For 8 crystals that contain fluorine, the elastic constant C33 and elastic constant C13 were calculated at the LDA level using SIESTA. The results are collected in the following table. The mean atomic mass is not a result of the calculations. It follows directly from the chemical formula.

| crystal | structure | mean atomic mass (u) | C33 (GPa) | C13 (GPa) |
|---|---|---|---|---|
| AlCdS2F | P4/mmm | 44.50 | 256.45 | 40.34 |
| AlSnS2F | P4/mmm | 45.76 | 220.60 | 40.38 |
| AlPbS2F | P4/mmm | 63.46 | 207.49 | 46.55 |
| SrAlS2F | P4/mmm | 39.54 | 181.15 | 43.50 |
| ZnCd2F6 | P-3m1 | 44.91 | 170.55 | 119.54 |
| Cd2HgF6 | P-3m1 | 59.93 | 170.41 | 116.60 |
| MgCd2F6 | P-3m1 | 40.35 | 169.18 | 108.75 |
| BaAlS2F | P4/mmm | 49.49 | 141.62 | 53.01 |

Reading down the elastic constant C13 column, the highest value is that of ZnCd2F6, 119.54 GPa, and the lowest value is that of AlCdS2F, 40.34 GPa. The elastic constant C33 and the elastic constant C13 tend to run in opposite directions: where the elastic constant C33 is higher, the elastic constant C13 is usually lower. Compare ZnCd2F6 and BaAlS2F: the elastic constant C33 is 170.55 GPa for ZnCd2F6 and 141.62 GPa for BaAlS2F, so ZnCd2F6 has the higher elastic constant C33. Its elastic constant C13, however, is higher: 119.54 GPa against 53.01 GPa. Split the table into the 5 crystals that contain sulfur and the rest. The mean elastic constant C13 is 44.76 GPa for the first group and 114.96 GPa for the second.

Calculations of this kind do not show whether all of these crystals can be made. Some of them exist only on paper.